Calculated Fermi velocity and density of states near the Fermi level of crystals that contain aluminium

Below are 9 crystals that contain aluminium. For each one, VASP calculations at the LDA level give the Fermi velocity and density of states near the Fermi level shown. You start from structures that were already relaxed with r2SCAN.

```
crystal               mean Fermi velocity (×10⁵ m/s)  DOS within 0.2 eV of the Fermi level (states/eV per atom)
MnAl (CsCl type)                                 2.3                                                       1.20
Mn2Al (I4/mmm)                                   2.1                                                       0.95
Cr2Al (I4/mmm)                                   2.7                                                       0.87
TiAlCoCu (Pmm2)                                  3.1                                                       0.77
TiAlRu2 (P4/mmm)                                 3.9                                                       0.64
CrAl (P4/nmm)                                    3.3                                                       0.55
TaAlCu2 (P4/mmm)                                 5.8                                                       0.50
Al2Pt (antifluorite)                             9.9                                                       0.40
AlCu (R-3m)                                      9.8                                                       0.30
```

As the Fermi velocity rises, the density of states near the Fermi level tends to fall. MnAl does not fit this tendency: its Fermi velocity is higher than that of Mn2Al (2.3 ×10⁵ m/s against 2.1 ×10⁵ m/s), yet its density of states near the Fermi level is higher, 1.20 states/eV per atom against 0.95 states/eV per atom. The density of states near the Fermi level ranges from 0.30 states/eV per atom for AlCu up to 1.20 states/eV per atom for MnAl.